## Table of computed density and lattice parameter a for crystals of space group P3m1 that contain carbon

The table lists the density and lattice parameter a of 14 crystals of space group P3m1 that contain carbon. We calculate all values with PBE in ABINIT.

```json
[
  {"crystal": "TaSiC2", "density (g/cm³)": 7.79, "a (Å)": 3.2401},
  {"crystal": "Hf2TiC2N", "density (g/cm³)": 10.56, "a (Å)": 3.2059},
  {"crystal": "Nb2PC", "density (g/cm³)": 5.60, "a (Å)": 3.4111},
  {"crystal": "ZrSiC2", "density (g/cm³)": 4.43, "a (Å)": 3.3331},
  {"crystal": "Zr2HfCN2", "density (g/cm³)": 8.99, "a (Å)": 3.2692},
  {"crystal": "Si5C", "density (g/cm³)": 2.48, "a (Å)": 3.6114},
  {"crystal": "SiC7", "density (g/cm³)": 3.38, "a (Å)": 2.6692},
  {"crystal": "Nb2CO", "density (g/cm³)": 6.42, "a (Å)": 3.2449},
  {"crystal": "Si3SnC4", "density (g/cm³)": 4.38, "a (Å)": 3.2192},
  {"crystal": "ZrHf2C2N", "density (g/cm³)": 10.77, "a (Å)": 3.2824},
  {"crystal": "NbSiC2", "density (g/cm³)": 4.86, "a (Å)": 3.2336},
  {"crystal": "HfSiC2", "density (g/cm³)": 7.21, "a (Å)": 3.3256},
  {"crystal": "Si2C", "density (g/cm³)": 2.92, "a (Å)": 3.2260},
  {"crystal": "Ti2Si3C5", "density (g/cm³)": 3.45, "a (Å)": 3.1808}
]
```

The table spans lattice parameter a values between 2.6692 Å, for SiC7, and 3.6114 Å, for Si5C. In this set, the density does not follow the lattice parameter a in any evident way.